### Change in volume per atom, distance to the site's neighbours and density of states near the Fermi level for a set of point defects in crystals that contain tellurium

The table below lists the change in volume per atom, distance to the site's neighbours and density of states near the Fermi level of 9 point defects in crystals that contain tellurium, which we calculate with rev-vdW-DF2 in VASP 6.6.1.

```
crystal	crystal structure	defect	change in volume (%)	mean distance to neighbours (Å)	DOS within 0.4 eV of the Fermi level (states/eV per atom)
B2TeC	R3m	25% As	-3.06	2.034	0.17
HfTe2	CdI2 type	La-doped, cell of 27 atoms	4.07	3.111	0.26
Cd2TeSe	P4/nmm	6.25% Ga	-0.55	2.934	0.28
MoTeS	P3m1	25% Bi	4.44	2.959	0.29
TaWTeS3	P3m1	8.33% Cl	0.22	2.578	0.31
MoTe2	P2_1/m	12.5% Bi	-0.74	2.858	0.43
HfTeSe	P-6m2	25% Ta	-2.94	2.811	0.54
TiTaTe4	P-3m1	Zr-doped, cell of 24 atoms	1.49	2.852	0.55
TaWTe4	P-6m2	25% I	-0.64	2.826	0.85
```

The density of states near the Fermi level is highest for TaWTe4 with 25% I, at 0.85 states/eV per atom, and lowest for B2TeC with 25% As, at 0.17 states/eV per atom. We find no clear connection between the distance to the site's neighbours and the density of states near the Fermi level of these crystals.

With 2.811 Å and 2.826 Å, the distance to the site's neighbours of HfTeSe with 25% Ta and TaWTe4 with 25% I is almost equal, while the density of states near the Fermi level is 0.54 states/eV per atom for HfTeSe with 25% Ta and 0.85 states/eV per atom for TaWTe4 with 25% I. For the crystals that contain tantalum, 3 in number, the mean density of states near the Fermi level is 0.57 states/eV per atom, while the remaining crystals average 0.33 states/eV per atom.